## Calculated mean nearest-neighbour distance and surface energy of films that contain boron

We consider 17 films that contain boron. Their mean nearest-neighbour distance and surface energy, given in the table, are results of PBEsol calculations carried out in VASP 6.6.1.

```
crystal,crystal structure,film,mean nearest-neighbour distance (Å),surface energy (J/m²)
CoReB(100),Pnma,5.6 Å,2.092,3.8
GaBSbN(11-20),P3m1,3.4 Å,1.728,0.2
WB2(10-10),P6_3/mmc,7.6 Å,1.890,3.5
Ni2B(101),I4/mcm,6.4 Å,2.018,2.7
YB2(11-20),P6/mmm,9.8 Å,2.048,2.3
ScTaB2(110),Pmn2_1,8.4 Å,2.067,2.9
Fe2MoB4(001),Immm,18.8 Å,1.934,2.7
InBSb2(11-20),P3m1,8.1 Å,2.398,0.2
GaCu2BS4(100),I-4,7.6 Å,2.014,1.1
TaB2(11-20),P6/mmm,6.2 Å,1.975,2.7
FeNiB2(010),Pmn2_1,5.1 Å,1.916,2.8
BaIr2B2(101),I4/mmm,11.1 Å,2.263,1.7
AlB2PN2(100),Imm2,6.7 Å,1.661,0.9
ScB2(11-20),P6/mmm,9.4 Å,1.974,3.3
AlInB2Sb4(010),Cm,10.1 Å,2.378,0.4
NiB(001),Cmcm,8.9 Å,1.927,2.8
Co2MoB4(001),Immm,12.4 Å,1.923,2.6
```

The mean nearest-neighbour distance is largest for InBSb2(11-20), which reaches 2.398 Å, and smallest for AlB2PN2(100), which has 1.661 Å. For these crystals, knowing the surface energy tells us little about the mean nearest-neighbour distance.